We calculated band gaps for 10 crystals that contain selenium. The runs used PBE+D3 in GPAW 26.7.0. Results are in the table. The crystal structures were relaxed beforehand with PBE+D3(BJ). Mean atomic mass is included for reference. It is derived from the formula alone.

| crystal | structure | mean atomic mass (u) | band gap (eV) |
|---|---|---|---|
| CdPbSe2 | P-6m2 | 119.39 | 0.00 |
| Ga2Ag2TeSe3 | P3m1 | 89.96 | 0.00 |
| CuSe | P4/nmm | 71.26 | 0.00 |
| GaIn3Te2Se2 | Cm | 103.42 | 0.21 |
| Bi2Sb2Te2Se3S | Pm | 118.57 | 0.22 |
| BiSbTeSe2 | C2/m | 123.26 | 0.27 |
| Bi3SbTe3Se3 | Pm | 136.84 | 0.33 |
| Ga3InTeSe3 | P3m1 | 86.06 | 0.38 |
| GaInSe2 | Pm | 85.62 | 0.48 |
| BiSbTeSeS | R3m | 113.87 | 0.72 |

Grouped by whether they contain antimony: mean band gap is 0.39 eV for the 4 that do and 0.18 eV for those that do not. No clear link between the mean atomic mass and the band gap appears in these results.